### Crystals of four elements and their band gaps

We consider here 11 crystals of four elements, whose band gaps were computed with AM05 in VASP and are listed in the table that follows. Structural relaxation had been carried out in advance with PBE. It should be borne in mind that the mean atomic mass follows from the formula rather than from the calculations.

| crystal | structure | band gap (eV) | mean atomic mass (u) |
|---|---|---|---|
| BaNiCuAs2 | I-4m2 | 0.00 | 82 |
| MnCoTe2S2 | Pm | 0.00 | 72 |
| Ba2MnSnO6 | P4/mmm | 0.00 | 54 |
| Cr2FeAuO4 | C2/m | 0.00 | 53 |
| Li2GeSe2S | Cc | 1.70 | 46 |
| ZrHfGe2O8 | Cm | 3.41 | 45 |
| HfSiGeO6 | P2 | 4.32 | 42 |
| LuYAl2O6 | P4/mmm | 2.90 | 41 |
| ZrSiGeO6 | P2 | 4.50 | 32 |
| Si2GeSnO8 | P2/m | 2.15 | 31 |
| Rb2KScH6 | Fm-3m | 2.83 | 26 |

A larger band gap tends to go with a lower mean atomic mass in this table. Compare ZrHfGe2O8 with Si2GeSnO8. With 3.41 eV against 2.15 eV, ZrHfGe2O8 has a larger band gap, yet its mean atomic mass of 45 u is higher than the 31 u of Si2GeSnO8. The tendency is also broken by HfSiGeO6 and Rb2KScH6. Of the two, HfSiGeO6 has the larger band gap, 4.32 eV as against 2.83 eV, while its mean atomic mass (42 u) is nonetheless higher than that of Rb2KScH6 (26 u). Averaged over the 3 crystals that contain silicon, the band gap is 3.66 eV, compared with 1.35 eV for the others. It should be borne in mind that such calculations say nothing about whether every one of these crystals can be synthesised. Some are purely hypothetical.